## A table of crystals that contain lanthanum with their c-axis Drude plasma energy and minimum optical phonon frequency

Calculations with PBEsol in the unnamed code give the c-axis Drude plasma energy and minimum optical phonon frequency for the 9 crystals that contain lanthanum in the table below.

| crystal | c-axis Drude plasma energy (eV) | min. optical phonon at Γ (cm⁻¹) |
|---|---|---|
| LaGe2 (I4_1/amd) | 5.038 | 56.2 |
| LaMo2B2 (I4/mmm) | 1.820 | 127.1 |
| La2CuAg (P4/mmm) | 4.276 | 68.3 |
| La2CdCu (P4/mmm) | 4.211 | 73.9 |
| LaGaAu (P6_3/mmc) | 5.607 | 56.9 |
| LaIrSi3 (I4mm) | 3.861 | 115.7 |
| LaSi2 (I4_1/amd) | 5.287 | 112.8 |
| LaAl2As2 (P-3m1) | 4.252 | 101.9 |
| LaC2 (I4/mmm) | 6.547 | 288.1 |

In this table, the c-axis Drude plasma energy and the minimum optical phonon frequency show no clear relation to each other. Of all the crystals in the table, LaC2 has the highest c-axis Drude plasma energy, 6.547 eV, and LaMo2B2 the lowest, 1.820 eV.